Computed density, formation energy, volume per atom and density of states near the Fermi level for crystals that contain lead

The table lists density, formation energy, volume per atom and density of states near the Fermi level for 14 crystals that contain lead. All values were calculated with PBE in GPAW 26.7.0.

| crystal | density (g/cm³) | formation energy (eV/atom) | volume per atom (Å³) | DOS within 0.2 eV of the Fermi level (states/eV per atom) |
|---|---|---|---|---|
| YPbPSe (P4/mmm) | 6.48 | -1.001 | 26.017 | 0.041 |
| Ge2Pb (P-3m1) | 6.49 | 0.184 | 30.042 | 0.169 |
| Si2SnPb5 (Cm) | 7.03 | 0.289 | 35.767 | 0.237 |
| MnCoNiPb (F-43m) | 10.79 | 0.217 | 14.610 | 0.824 |
| SrTiSnPbSe6 (F-43m) | 5.59 | -0.601 | 27.764 | 0.507 |
| Zn5Pb (R32) | 7.58 | 0.144 | 19.505 | 0.265 |
| Cu2AgPb (F-43m) | 10.33 | 0.258 | 17.767 | 0.250 |
| Ge3Sn4Pb (P3m1) | 5.80 | 0.098 | 32.206 | 0.153 |
| GePb3C2 (I-4m2) | 8.45 | 1.121 | 23.518 | 0.251 |
| LaPbP (P-6m2) | 7.60 | -0.527 | 27.466 | 0.527 |
| Mg2Pb (antifluorite) | 5.17 | -0.083 | 27.384 | 0.098 |
| LiCuPb (P6_3/mmc) | 8.17 | -0.104 | 18.803 | 0.279 |
| V3Pb (Pm-3n) | 9.42 | 0.214 | 15.871 | 1.363 |
| GaPb (I-4m2) | 8.70 | 0.153 | 26.436 | 0.598 |

In general, the higher the density of states near the Fermi level, the higher the density. An exception is LaPbP. It has a higher density of states near the Fermi level than Cu2AgPb (0.527 states/eV per atom and 0.250 states/eV per atom), yet a lower density (7.60 g/cm³ and 10.33 g/cm³). At 1.363 states/eV per atom, the density of states near the Fermi level of V3Pb is the highest here. The density of states near the Fermi level of YPbPSe, 0.041 states/eV per atom, is the lowest.

Calculations of this kind do not show whether all of these crystals can be made. Some exist only on paper.